# Formation energy, maximum zone-centre phonon frequency without LO shift, minimum optical phonon frequency and minimum direct gap: results for crystals of space group P2/m

For 6 crystals of space group P2/m, we calculated formation energy, maximum zone-centre phonon frequency without LO shift, minimum optical phonon frequency and minimum direct gap with r2SCAN+D3(BJ) in VASP. The results are in the table.

| crystal | formation energy (eV/atom) | max. phonon at Γ, no LO shift (cm⁻¹) | min. optical phonon at Γ (cm⁻¹) | minimum direct gap (eV) |
|---|---|---|---|---|
| BiSbTe3 | -0.1993 | 162.51 | 35.74 | 0.475 |
| Bi4Te4SeS | -0.3477 | 184.37 | 35.40 | 0.563 |
| Sb4Te4SeS | -0.2037 | 189.27 | 42.62 | 0.220 |
| SbAsTeSe2 | -0.0927 | 213.37 | -89.13 | 0.309 |
| GeSeS | -0.2512 | 362.53 | 96.96 | 0.427 |
| SiSeS | -0.5415 | 527.34 | 131.35 | 1.138 |

Of all crystals here, SbAsTeSe2 has the highest formation energy (-0.0927 eV/atom) and SiSeS the lowest formation energy (-0.5415 eV/atom). Crystals with a higher formation energy mostly have a smaller minimum direct gap. BiSbTe3 is an exception. Its formation energy is higher than that of Sb4Te4SeS (-0.1993 eV/atom against -0.2037 eV/atom), but its minimum direct gap is larger (0.475 eV against 0.220 eV). A minus sign in the frequency column marks an imaginary frequency. Such a frequency means that this form of the structure is not stable.